## The minimum direct gap, ionisation energy, mean nearest-neighbour distance and surface energy of films that contain silicon

Here we have 16 films that contain silicon. For each one the table gives the minimum direct gap, ionisation energy, mean nearest-neighbour distance and surface energy. These are calculated values, from PBE runs in GPAW.

| crystal | crystal structure | film | minimum direct gap (eV) | ionisation energy (eV) | mean nearest-neighbour distance (Å) | surface energy (J/m²) |
|---|---|---|---|---|---|---|
| Si5SnC6(10-10) | P31m | 9.5 Å | 2.1 | 5.81 | 1.864 | 2.36 |
| ZnSiN2(010) | Pna2_1 | 15.8 Å | 2.7 | 6.07 | 1.808 | 1.91 |
| SiC(11-20) | P-6m2 | 9.3 Å | 1.0 | 5.02 | 1.707 | 1.72 |
| MgSiO3(10-11) | R-3 | 7.9 Å | 3.1 | 5.51 | 1.788 | 1.58 |
| Si2SnO6(001) | C2/c | 10.2 Å | 1.4 | 7.27 | 1.702 | 1.54 |
| Si3GeC2(110) | C222_1 | 9.1 Å | 0.8 | 4.63 | 2.022 | 1.18 |
| SiGeO4(001) | P2/c | 9.3 Å | 3.1 | 7.44 | 1.736 | 1.17 |
| ZrSiC2(11-20) | P6_3mc | 8.3 Å | 1.0 | 3.69 | 1.936 | 1.07 |
| Si6GeC(11-20) | P3m1 | 7.4 Å | 0.6 | 4.96 | 2.170 | 0.69 |
| Si3Ge5C2(010) | Cm | 3.7 Å | 0.8 | 4.99 | 2.073 | 0.63 |
| SiS2(110) | I-42d | 6.0 Å | 2.3 | 6.75 | 2.061 | 0.56 |
| CaAl2SiPb(11-20) | P3m1 | 8.7 Å | 0.4 | 3.71 | 2.668 | 0.54 |
| SiO2(100) | P2_1 | 4.4 Å | 5.4 | 8.33 | 1.648 | 0.51 |
| SiSe2(110) | I-42d | 12.1 Å | 2.0 | 6.18 | 2.259 | 0.45 |
| ZnSiAsP(11-20) | R3m | 3.9 Å | 0.6 | 4.87 | 2.256 | 0.39 |
| Ti2SiTe6(010) | C2/m | 3.6 Å | 0.5 | 5.21 | 2.590 | 0.17 |

Which crystal has the largest minimum direct gap? It is SiO2(100), at 5.4 eV. The smallest belongs to CaAl2SiPb(11-20), at 0.4 eV. Now compare minimum direct gap and ionisation energy. Crystals with a larger minimum direct gap mostly have a higher ionisation energy as well. This is a tendency, not a strict rule. Not every pair follows the trend. For ZrSiC2(11-20) the minimum direct gap is 1.0 eV and the ionisation energy is 3.69 eV. For Ti2SiTe6(010) they are 0.5 eV and 5.21 eV. So ZrSiC2(11-20) has the larger minimum direct gap, but its ionisation energy is lower. Now group the crystals. Take the 4 that contain oxygen. Their minimum direct gap averages 3.2 eV. For the rest, the average is 1.2 eV.